### Results for crystals of space group Immm: volume per atom and formation energy

Listed are 8 crystals of space group Immm with their volume per atom and formation energy, each calculated with PBEsol in VASP 6.6.1.

```
crystal      volume per atom (Å³)  formation energy (eV/atom)
Ni6Cu2AuSn3                 13.31                      -0.171
CrGe2SeS2                   18.51                      -0.253
Ca3Zn4Sb4                   23.69                      -0.470
TiW3Si8                     13.46                      -0.479
Nb2WCN2                     10.64                      -0.595
Ca3Zn4As4                   19.93                      -0.612
Ca3Zn4P4                    18.19                      -0.631
HfTiMo2O8                   11.32                      -2.574
```

No evident pattern links the volume per atom to the formation energy among these crystals. Along the series Ca3Zn4P4 -0.631 eV/atom, Ca3Zn4As4 -0.612 eV/atom, Ca3Zn4Sb4 -0.470 eV/atom, in which one element moves down its group, the formation energy rises at every step. In the table, the highest formation energy belongs to Ni6Cu2AuSn3 (-0.171 eV/atom) and the lowest formation energy to HfTiMo2O8 (-2.574 eV/atom).